Point defects in crystals that contain rhenium, calculated distance to the site's neighbours and change in volume per atom

For 10 point defects in crystals that contain rhenium, the distance to the site's neighbours and change in volume per atom were calculated with PBE. The calculations were run in VASP 6.6.1, and the results are collected in the table.

```
crystal     crystal structure                                                            defect  mean distance to neighbours (Å)  change in volume (%)
ReB2                 P6_3/mmc                                         W-doped, cell of 24 atoms                            2.275                   0.5
ScTaNb2Re2               Imm2                                                            25% Zr                            2.745                   1.8
Li2IrReO6                 R-3                                                            25% Zn                            1.935                   2.0
Na2Re2AsP                P4mm  S-doped, +3% biaxial strain in the (001) plane, cell of 24 atoms                            2.423                  -0.2
BaReO3       cubic perovskite                                                            25% Nb                            2.018                   1.1
Re2C                 P6_3/mmc                                                            25% Ag                            2.413                   5.7
ReO3                ReO3 type                                        Ta-doped, cell of 32 atoms                            1.954                   1.3
Re3MoTe4S4                R3m                                        As-doped, cell of 24 atoms                            2.621                  -0.7
Na5ReO6                  C2/m                                                            20% Mg                            2.146                  -6.2
Ba2MgReO6               Fm-3m                                                           8.33% N                            2.012                   0.6
```

In this table, change in volume per atom and distance to the site's neighbours do not appear to be related in any clear way.